A table of Poisson's ratio and minimum optical phonon frequency for crystals that contain calcium

Below are the Poisson's ratio and minimum optical phonon frequency of 9 crystals that contain calcium. None of these numbers comes from experiment. They were all calculated in UPET at the PET-OMat-S level.

```
crystal	structure	Poisson's ratio	min. optical phonon at Γ (cm⁻¹)
Ca3SiTe	P-6m2	0.32	34.6
CaMnPb	P4/nmm	0.25	56.1
Ca2GeSn	Amm2	0.26	58.0
BaCaMg4Sb4	P2/m	0.24	61.1
Na2CaIN	P4/mmm	0.19	62.4
Ca2AsBr	P-6m2	0.38	73.2
BaCaMg4P4	P2/m	0.22	92.8
Ca2CuGe	Amm2	0.29	94.4
Ca2LaFeO6	R-3	0.30	144.9
```

For Ca2LaFeO6 the minimum optical phonon frequency is 144.9 cm⁻¹. No crystal in the table goes above that. For Ca3SiTe it is 34.6 cm⁻¹, and none goes below. In this table, knowing the minimum optical phonon frequency of a crystal tells you little about its Poisson's ratio. The two are not clearly linked.